For each of 9 films with (010) faces, the table gives the minimum direct gap, ionisation energy and electron affinity as calculated with HSE06@PBE in GPAW 26.7.0. Before these calculations, I relaxed the crystal structures with PBEsol.

| crystal | crystal structure | film | minimum direct gap (eV) | ionisation energy (eV) | electron affinity (eV) |
|---|---|---|---|---|---|
| BaSrI2F2(010) | P2_1/m | 9.1 Å | 5.2 | 6.639 | 1.47 |
| Li2ZnGeO4(010) | C2/m | 7.3 Å | 4.1 | 7.223 | 3.20 |
| RbK5Cl6(010) | C2/m | 20.0 Å | 5.7 | 6.870 | 1.19 |
| Li2PdO2(010) | Immm | 7.6 Å | 3.3 | 5.335 | 2.43 |
| Pb3Se2C3O7(010) | – | 8 Å, Se at the surface | 2.7 | 5.667 | 2.96 |
| GaIn2AsP2(010) | Imm2 | 18.4 Å | 1.5 | 5.342 | 3.87 |
| GaInN2(010) | Pmc2_1 | 11.7 Å | 1.4 | 5.863 | 4.43 |
| Mg4ZnO5(010) | Immm | 8.4 Å | 4.5 | 6.335 | 1.84 |
| NaBiS2(010) | Fdd2 | 8.7 Å | 1.3 | 5.029 | 3.70 |

The electron affinity and the minimum direct gap tend to move in opposite directions in this set. An exception to this is Li2ZnGeO4(010). Its electron affinity (3.20 eV) is larger than that of Li2PdO2(010) (2.43 eV), yet its minimum direct gap (4.1 eV) is larger than the 3.3 eV of Li2PdO2(010).